The table lists the band gap, effective electron mass and minimum optical phonon frequency of 12 crystals of four elements, calculated with PBE in VASP 6.6.1.

```
crystal,band gap (eV),electron mass (mₑ),min. optical phonon at Γ (cm⁻¹)
Mg2PbSe2S (P-3m1),1.071,0.32,63
HfSnTe2Se2 (C2),0.444,0.59,21
LiNiIO6 (P312),1.103,2.69,149
Al4InAs2P3 (R3m),1.348,0.35,48
BaSnP2O8 (C2/m),3.670,0.69,38
Zr2Co2SbP (R3m),1.035,2.17,123
YSc2AlN4 (P4mm),0.426,0.23,-224
Mg2ZrTiO6 (Amm2),3.048,0.53,-103
Hf2SiGeO8 (Cmmm),1.535,0.39,68
Ba3Nb2ZnO9 (P-3m1),2.908,0.92,86
Sr2Li2Mg2O5 (P-3m1),3.245,0.81,91
Sr2ZrHfO6 (P4mm),3.443,0.59,44
```

The highest minimum optical phonon frequency in the table belongs to LiNiIO6, at 149 cm⁻¹, and the lowest to YSc2AlN4, at -224 cm⁻¹. Crystals with a higher minimum optical phonon frequency mostly have a larger effective electron mass as well. Mg2PbSe2S departs from this pattern relative to HfSnTe2Se2. Its minimum optical phonon frequency is higher, 63 cm⁻¹ against 21 cm⁻¹, while its effective electron mass is smaller, 0.32 mₑ against 0.59 mₑ. In this table, a negative phonon frequency stands for an imaginary one and indicates that the structure is unstable as given.